Set out below are the minimum optical phonon frequency and elastic constant C12 of 14 crystals of space group R3m. Every value was calculated with UPET, using PET-OMat-S.

\begin{tabular}{lrr}
\hline
crystal & min. optical phonon at Γ (cm⁻¹) & C12 (GPa) \\
\hline
ZrTi2Cr2N5 & 98.90 & 162 \\
ScAl2GaN4 & 119.63 & 131 \\
Sc2AlGaN4 & 102.73 & 120 \\
Ta3Mn3Al2 & 86.24 & 117 \\
YAlN2 & 149.23 & 75 \\
ScIn3Pt2 & 54.80 & 72 \\
Y2Pt2SiTe & 48.51 & 71 \\
Si2Ge5C3 & 53.79 & 66 \\
Ga3InBAs5 & 34.71 & 39 \\
Al2Ga2InAs5 & 37.49 & 36 \\
GaIn2AuSb4 & 20.97 & 31 \\
Mg2Zn5Te6S & 20.33 & 29 \\
Ga4InSb4As & 28.82 & 27 \\
Ga3InSb4 & 28.85 & 24 \\
\hline
\end{tabular}

In most cases, the crystal with the higher minimum optical phonon frequency of a given pair is also the one with the higher elastic constant C12. The tendency does not hold for YAlN2 and ZrTi2Cr2N5. Although the minimum optical phonon frequency of YAlN2 is higher (149.23 cm⁻¹ as against 98.90 cm⁻¹), its elastic constant C12 of 75 GPa is lower than the 162 GPa of ZrTi2Cr2N5. For the other crystals the mean elastic constant C12 is 51 GPa, while for the 4 that contain nitrogen it is 122 GPa. The extremes of elastic constant C12 are found in ZrTi2Cr2N5 (162 GPa) and Ga3InSb4 (24 GPa).